The distance to the site's neighbours, change in volume per atom and substitution energy of 10 germanium-doped crystals that contain indium were calculated with r2SCAN in the unnamed plane-wave code, and the results are collected in the following table.

| crystal | crystal structure | defect | mean distance to neighbours (Å) | change in volume (%) | substitution energy (eV) |
|---|---|---|---|---|---|
| Al2GaInN4 | Cm | Ge-doped, cell of 32 atoms | 1.911 | 1.450 | 4.343 |
| ZnIn2SnAs4 | I-42m | Ge-doped, cell of 32 atoms | 2.580 | 0.023 | 1.291 |
| GaInAsP | R3m | Ge-doped, cell of 28 atoms | 2.524 | 0.905 | 1.820 |
| GaInN2 | R3m | Ge-doped, cell of 28 atoms | 1.930 | 0.720 | 1.437 |
| MgAlInO4 | R3m | Ge-doped, cell of 28 atoms | 1.905 | 2.475 | 5.717 |
| Ga2InP3 | Cm | Ge-doped, −3.6% biaxial strain in the (11-20) plane, cell of 24 atoms | 2.442 | 0.735 | 1.685 |
| Nb3In | Pm-3n | Ge-doped, cell of 32 atoms | 2.869 | -0.998 | -1.107 |
| In4CdP4S | R3m | Ge-doped, cell of 40 atoms | 2.439 | -0.499 | 1.535 |
| InTlP2 | Cm | Ge-doped, −2% biaxial strain in the (11-20) plane, cell of 36 atoms | 2.408 | -0.256 | 1.370 |
| Al2InSb3 | Cm | Ge-doped, cell of 24 atoms | 2.753 | 0.712 | 1.304 |

The substitution energy is highest for Ge-doped MgAlInO4, at 5.717 eV, and lowest for Ge-doped Nb3In, at -1.107 eV. There is a general tendency for the substitution energy to be higher in crystals whose change in volume per atom is larger, even if not every pair follows it. A case that runs against it is Ge-doped Al2InSb3, whose change in volume per atom of 0.712 % exceeds the -0.499 % of Ge-doped In4CdP4S, while its substitution energy of 1.304 eV is lower than the value for Ge-doped In4CdP4S, 1.535 eV. Taking the 3 crystals that contain aluminium as one group, we find a mean substitution energy of 3.788 eV, and for all other crystals 1.147 eV.

Each defect is neutral, and its energy is calculated for atoms exchanged with the pure elements.